# Crystals of three elements: density, formation energy, elastic constant C13 and elastic constant C33

The following table covers 8 crystals of three elements. Their density, formation energy, elastic constant C13 and elastic constant C33 are not measured values but results of MACE-MPA-0 calculations that I carried out with MACE.

| crystal | structure | density (g/cm³) | formation energy (eV/atom) | C13 (GPa) | C33 (GPa) |
|---|---|---|---|---|---|
| CrMo2N3 | R-3 | 8.372 | −0.41 | 278 | 779.0 |
| TiVC2 | P4/mmm | 5.377 | −0.71 | 134 | 671.9 |
| TiNbGe | P-62m | 7.264 | −0.59 | 135 | 278.6 |
| Co4Ni5Pd | P4/m | 9.104 | 0.10 | 165 | 275.4 |
| Ni3Ag2Au | P-3m1 | 11.252 | 0.24 | 65 | 251.3 |
| MgHgO2 | P3m1 | 7.106 | −1.49 | 60 | 192.9 |
| Si2GeC | I-42d | 3.881 | 0.20 | 97 | 140.6 |
| CuPtS2 | P-3m1 | 8.351 | −0.06 | 80 | 123.9 |

Where one crystal has a higher elastic constant C33 than another, its elastic constant C13 is in most cases higher too. Compared with Co4Ni5Pd, TiVC2 has a higher elastic constant C33, 671.9 GPa against 275.4 GPa. Its elastic constant C13, however, is lower: 134 GPa for TiVC2 and 165 GPa for Co4Ni5Pd. Of the crystals in the table, CrMo2N3 has the highest elastic constant C33 (779.0 GPa) and CuPtS2 the lowest (123.9 GPa).